The minimum direct gaps in this table come from G0W0@r2SCAN calculations in VASP 6.6.1 and cover 8 crystals of two elements. I used structures that had already been relaxed with r2SCAN+rVV10. The mean atomic mass column comes from the chemical formula alone.

```
crystal          minimum direct gap (eV)  mean atomic mass (u)
MoO3 (Cmcm)                         1.56                    36
WS2 (P6_3/mmc)                      2.34                    83
WSe2 (P6_3/mmc)                     1.98                   114
CS2 (rutile)                        5.46                    25
PbO (P4/nmm)                        2.59                   112
Te2C (rutile)                       2.74                    89
BN (P6_3/mmc)                       6.55                    12
WTe2 (P6_3/mmc)                     1.35                   146
```

As a rule, the larger the minimum direct gap, the lower the mean atomic mass, although the trend is not strict. One exception is PbO: its minimum direct gap is larger than that of MoO3 (2.59 eV against 1.56 eV), yet its mean atomic mass is higher (112 u against 36 u). WS2 2.34 eV, WSe2 1.98 eV, WTe2 1.35 eV: replacing one element by heavier members of its group lowers the minimum direct gap at every step.